The table below lists the band gaps of 9 crystals of space group C2/m that contain germanium, calculated with SCAN in VASP. The crystal structures were relaxed beforehand with r2SCAN, a different method from the one used for these values. The mean atomic mass is not a result of the calculations. It follows directly from the formula. Not every crystal here is known to be makeable. Calculations of this kind cannot show that, and some of these crystals exist only on paper.

```
crystal     mean atomic mass (u)  band gap (eV)
VWGe4                         88           0.00
GeSn5Se6                      95           0.00
W3MoSi6Ge2                    80           0.00
GeSb2Te4                     118           0.00
Ge4Te3Se                      94           0.24
Si3Ge                         39           0.76
Ge3PbO8                       46           0.83
MgZnGeO4                      32           2.82
HfSiGe2O8                     40           3.02
```

The mean band gap is 2.22 eV among the 3 crystals that contain oxygen and 0.17 eV among all others. In most cases, the crystal with the higher mean atomic mass has the smaller band gap. Compare Ge4Te3Se and W3MoSi6Ge2: Ge4Te3Se has a higher mean atomic mass, 94 u against 80 u, and still its band gap of 0.24 eV is larger than the 0.00 eV of W3MoSi6Ge2.